The density and Young's modulus of crystals that contain calcium

Using PBE+D3 as implemented in SIESTA 5.4.2, the density and Young's modulus were computed for 7 crystals that contain calcium. The table summarizes these values.

```
crystal                    density (g/cm³)  Young's modulus (GPa)
RbCaF3 (cubic perovskite)             3.32                     76
Ca3Se2S (P-6m2)                       3.43                     80
Rb2CaMgF6 (Fm-3m)                     3.63                     86
BaCaCl2F2 (R3m)                       3.37                     22
CaCdCl4 (C2/m)                        3.10                     26
Ca2AsCl (P3m1)                        2.66                     22
CaMgGe (half-Heusler)                 2.97                     68
```

The mean Young's modulus is 23 GPa among the 3 crystals that contain chlorine and 78 GPa among those that do not. In general, the density is higher where the Young's modulus is higher, with some exceptions. The comparison of CaMgGe with BaCaCl2F2 runs against this pattern. Although CaMgGe has a higher Young's modulus (68 GPa versus 22 GPa), its density of 2.97 g/cm³ is lower than that of BaCaCl2F2 (3.37 g/cm³).